The numbers below are calculated, not measured. They give lattice parameter a, elastic constant C33, Young's modulus and Poisson's ratio for 7 crystals of space group P4/mmm that contain molybdenum, from CHGNet 0.3.0 runs in the chgnet package.

```
crystal    a (Å)  C33 (GPa)  Young's modulus (GPa)  Poisson's ratio
Re2MoO9     3.81      472.3                 246.45            0.290
W3Mo        4.50      365.3                 162.86            0.412
MoTeO6      5.43      452.9                 238.90            0.264
WMoO6       5.45      493.4                 242.82            0.296
MoTe2O9     3.85      485.9                 245.30            0.259
Ta3Mo       4.63      224.7                  76.42            0.434
TiAg2MoO6   3.93      289.7                 164.91            0.334
```

For elastic constant C33, WMoO6 is at the top with 493.4 GPa. Ta3Mo is at the bottom with 224.7 GPa. There is a rough trend. A higher elastic constant C33 mostly comes with a higher Young's modulus. The trend breaks for WMoO6 and Re2MoO9. Their elastic constants C33 are 493.4 GPa and 472.3 GPa, their Young's moduli 242.82 GPa and 246.45 GPa. So WMoO6 has the higher elastic constant C33 but a lower Young's modulus.